### Sheets that contain chlorine: calculated maximum atomic spin moment and band gap

The table below lists the maximum atomic spin moment and band gap of 7 sheets that contain chlorine. I calculated all values with rev-vdW-DF2 in VASP.

| crystal | form | max. spin moment of an atom (μB) | band gap (eV) |
|---|---|---|---|
| Ni3BrCl5 | 2 layers | 1.42 | 0.57 |
| VClO | 2 layers | 1.87 | 0.00 |
| Fe2PCl | 2 layers | 2.15 | 0.00 |
| CdCoCl4 | single layer | 2.50 | 0.37 |
| CrAlCl2O2 | 2 layers | 2.81 | 0.83 |
| Cr3AlCl4O4 | single layer | 2.83 | 0.88 |
| Cr2Cl3F3 | single layer | 2.84 | 1.52 |

If I take the 3 crystals that contain chromium, their band gaps average 1.08 eV. For the rest of the table the average is 0.23 eV. On the whole, the maximum atomic spin moment is larger where the band gap is larger, though not in every case. Ni3BrCl5 and Fe2PCl go against this: with 0.57 eV against 0.00 eV, Ni3BrCl5 has the larger band gap, while its maximum atomic spin moment (1.42 μB) is smaller than that of Fe2PCl (2.15 μB).